The table lists the mean nearest-neighbour distance and band gap of 12 crystals of space group P31m, calculated with PBEsol in Quantum ESPRESSO. Unlike the other columns, the mean atomic mass is not calculated but taken from the formula.

```
crystal        mean atomic mass (u)  mean nearest-neighbour distance (Å)  band gap (eV)
TiOsSb                        120.0                                2.545            0.0
SiGe2Sn                        73.0                                2.455            0.0
Al2Ga3InP3N3                   42.7                                2.075            0.0
Al2Ga3InSb3N3                  65.4                                2.175            0.0
TiCoGe                         59.8                                2.437            0.0
Pt6Si2Ge                      144.4                                2.428            0.0
Sc2AlGa3P5N                    41.2                                2.236            0.2
B6Sb3AsP2                      47.3                                2.050            0.2
AlIn5N6                        57.1                                2.044            0.3
Al6Sb5As                       70.5                                2.580            0.9
Al6SbAs3P2                     47.5                                2.426            1.6
Sc6Al3Ga2BN12                  27.9                                1.894            2.3
```

In general, the mean nearest-neighbour distance is larger where the mean atomic mass is higher. Compared with Sc2AlGa3P5N, AlIn5N6 goes against the tendency. Its mean atomic mass is higher (57.1 u against 41.2 u), but its mean nearest-neighbour distance is smaller (2.044 Å against 2.236 Å).

A similar exception appears for Pt6Si2Ge relative to Al6Sb5As. Its mean atomic mass is higher (144.4 u against 70.5 u), while its mean nearest-neighbour distance is smaller (2.428 Å against 2.580 Å). Among these crystals, the mean nearest-neighbour distance is largest for Al6Sb5As (2.580 Å) and smallest for Sc6Al3Ga2BN12 (1.894 Å).

With PBEsol, calculated band gaps are usually too small compared with measurement.